### Results for elemental crystals: density and volume per atom

For 13 elemental crystals, the table gives the density and volume per atom. These are calculated values, obtained with r2SCAN in the unnamed plane-wave code.

<table>
<tr><th>crystal</th><th>density (g/cm³)</th><th>volume per atom (Å³)</th></tr>
<tr><td>Co (P6_3/mmc)</td><td>9.16</td><td>10.69</td></tr>
<tr><td>Ni (Fmmm)</td><td>8.45</td><td>11.53</td></tr>
<tr><td>Co (Pm-3m)</td><td>7.77</td><td>12.59</td></tr>
<tr><td>Pt (Cmcm)</td><td>20.98</td><td>15.44</td></tr>
<tr><td>Au (hcp)</td><td>18.63</td><td>17.56</td></tr>
<tr><td>Nb (hcp)</td><td>8.32</td><td>18.54</td></tr>
<tr><td>Ge (P4_32_12)</td><td>5.77</td><td>20.90</td></tr>
<tr><td>S (P6/mmm)</td><td>2.24</td><td>23.75</td></tr>
<tr><td>Se (I4_1/amd)</td><td>5.40</td><td>24.29</td></tr>
<tr><td>P (Cmme)</td><td>1.86</td><td>27.69</td></tr>
<tr><td>Br (P6/mmm)</td><td>4.06</td><td>32.70</td></tr>
<tr><td>Na (I4/mmm)</td><td>1.00</td><td>37.98</td></tr>
<tr><td>K (P-1)</td><td>0.83</td><td>78.13</td></tr>
</table>

As a rule, the volume per atom is smaller where the density is higher, with some exceptions. The trend does not hold for Pt and Co (P6_3/mmc). With 20.98 g/cm³ against 9.16 g/cm³, Pt has the higher density, and still its volume per atom, at 15.44 Å³, is larger than that of Co (P6_3/mmc), at 10.69 Å³. Why is Pt denser than Co (P6_3/mmc) when its volume per atom is larger? Its atoms are heavier on average, 195.1 u against 58.9 u, and that explains it. Comparing Au with Ni gives a further exception. The density is higher for Au (18.63 g/cm³ against 8.45 g/cm³), but the volume per atom of Au is larger (17.56 Å³ against 11.53 Å³). For Au the volume per atom is larger than for Ni, but the mean atomic mass is larger too, 197.0 u against 58.7 u. The heavier atoms are what make Au the denser crystal.